## Calculated net spin moment per atom, density of states near the Fermi level and degree of spin polarisation near the Fermi level of crystals that contain cerium

VASP was used with PBE to calculate the net spin moment per atom, density of states near the Fermi level and degree of spin polarisation near the Fermi level of 10 crystals that contain cerium. The table gives the results.

```
crystal      structure  net moment per atom (μB)  DOS within 0.2 eV of the Fermi level (states/eV per atom)  degree of spin polarisation (%)
NaCeO2        I4_1/amd                      0.25                                                      0.785                             97.5
CeTiSO2         P4/mmm                      0.24                                                      1.323                             72.0
Ce2Br3Cl3           Pm                      0.25                                                      1.515                            100.0
CeAsS           P4/nmm                      0.22                                                      1.789                             82.2
Ce2SO2           P-3m1                      0.40                                                      1.809                             97.9
LiCe2ZnIn2       P-6m2                      0.28                                                      1.810                             64.5
CeZnCu            Imm2                      0.23                                                      2.063                             59.1
CeSi              Pnma                      0.42                                                      2.901                             54.4
Ce3Sn       Cu3Au type                      0.73                                                      2.970                             38.4
Ce3Al         P6_3/mmc                      0.38                                                      3.354                             32.4
```

The degree of spin polarisation near the Fermi level tends to fall as the density of states near the Fermi level rises. It is mostly lower where the density of states near the Fermi level is higher. Ce2SO2 and CeTiSO2 break the tendency. With 1.809 states/eV per atom, the density of states near the Fermi level of Ce2SO2 is higher than the 1.323 states/eV per atom of CeTiSO2. Its degree of spin polarisation near the Fermi level, 97.9 %, is higher than the 72.0 % of CeTiSO2. The degree of spin polarisation near the Fermi level is highest for Ce2Br3Cl3 and lowest for Ce3Al. The values are 100.0 % and 32.4 %.